Table of Fermi velocity and volume per atom for crystals that contain niobium

For 8 crystals that contain niobium, the Fermi velocity and volume per atom were calculated with optB88-vdW in VASP and are given in the table. The mean atomic mass column follows directly from each formula.

| crystal | structure | mean atomic mass (u) | mean Fermi velocity (×10⁵ m/s) | volume per atom (Å³) |
|---|---|---|---|---|
| NbCrN2 | P-6m2 | 43 | 2.1 | 9.8 |
| NbMoN2 | Pmm2 | 54 | 4.3 | 10.7 |
| HfNbN2 | P-6m2 | 75 | 3.3 | 11.5 |
| TiNbSi2 | Heusler | 49 | 3.2 | 15.6 |
| NbP | WC type | 62 | 3.0 | 16.2 |
| NbMo2 | I4/mmm | 95 | 7.5 | 16.5 |
| NbSbCl | P3m1 | 83 | 4.0 | 22.8 |
| NbBiCl | P3m1 | 112 | 4.1 | 23.8 |

Of all entries, NbMo2 has the highest Fermi velocity, at 7.5 ×10⁵ m/s, and NbCrN2 the lowest, at 2.1 ×10⁵ m/s. Where the mean atomic mass is higher, the Fermi velocity is mostly higher too. HfNbN2 goes against this: its mean atomic mass is higher than that of NbMoN2 (75 u against 54 u), yet its Fermi velocity is lower (3.3 ×10⁵ m/s against 4.3 ×10⁵ m/s).